**Data for films that contain molybdenum: work function and net spin moment per atom**

The table below lists the work function and net spin moment per atom of 6 films that contain molybdenum, as calculated with PBEsol in Quantum ESPRESSO 7.5.

| crystal | crystal structure | film | work function (eV) | net moment per atom (μB) |
|---|---|---|---|---|
| Fe13Mo2(111) | – | 12 Å, Mo at the surface | 3.686 | 1.726 |
| Fe2Mo7(111) | – | 8 Å, Fe at the surface | 4.413 | 0.478 |
| Fe2MoB4(001) | Immm | 6.3 Å | 4.670 | 0.466 |
| NiMoSi(110) | half-Heusler | 9.8 Å | 4.854 | 0.262 |
| Mo3Se2O4(111) | – | 8 Å, Se at the surface | 4.913 | 0.207 |
| MoO2(100) | P4_2/mnm | 11.5 Å | 4.450 | 0.150 |

In this set, the work function is largest for Mo3Se2O4(111) and smallest for Fe13Mo2(111), with values of 4.913 eV and 3.686 eV. As a rule, the crystals with the larger net spin moment per atom are those with the smaller work function.

This does not hold for NiMoSi(110) and MoO2(100). The net spin moment per atom of NiMoSi(110) is larger (0.262 μB against 0.150 μB), but its work function is larger (4.854 eV against 4.450 eV). A mean work function of 4.256 eV is found for the 3 crystals that contain iron, compared with 4.739 eV for the rest.